# Films with (001) faces: work function and mean nearest-neighbour distance

Calculated values of work function and mean nearest-neighbour distance are given below for 10 films with (001) faces. All were obtained with PBEsol using GPAW.

| crystal | crystal structure | film | work function (eV) | mean nearest-neighbour distance (Å) |
|---|---|---|---|---|
| Al12Mo(001) | Im-3 | 11.3 Å | 4.10 | 2.6873 |
| VNi2(001) | Immm | 18.8 Å | 5.01 | 2.4817 |
| Al2Ga(001) | C2/c | 11.5 Å | 4.18 | 2.8503 |
| CuP2(001) | P2_1/c | 10.3 Å | 5.27 | 2.2147 |
| NiGe(001) | Pnma | 11.5 Å | 4.44 | 2.3317 |
| Cu(001) | fcc | 8.9 Å | 4.63 | 2.5004 |
| PtSi(001) | Pnma | 11.9 Å | 4.76 | 2.4096 |
| Ni2Cu3(001) | Immm | 12.4 Å | 4.81 | 2.4574 |
| Al2Cu(001) | P2/m | 13.1 Å | 4.26 | 2.6036 |
| PtP2(001) | Pa-3 | 8.6 Å | 5.28 | 2.2396 |

Of all entries, the work function is largest for PtP2(001) (5.28 eV) and smallest for Al12Mo(001) (4.10 eV). The work function is mostly smaller where the mean nearest-neighbour distance is larger.

An exception is formed by VNi2(001) and NiGe(001): the mean nearest-neighbour distance of VNi2(001) (2.4817 Å) is larger than that of NiGe(001) (2.3317 Å), yet its work function (5.01 eV) is larger than that of NiGe(001) (4.44 eV). Averaged over the 3 crystals that contain aluminium, the work function is 4.18 eV. For the other crystals the average is 4.89 eV.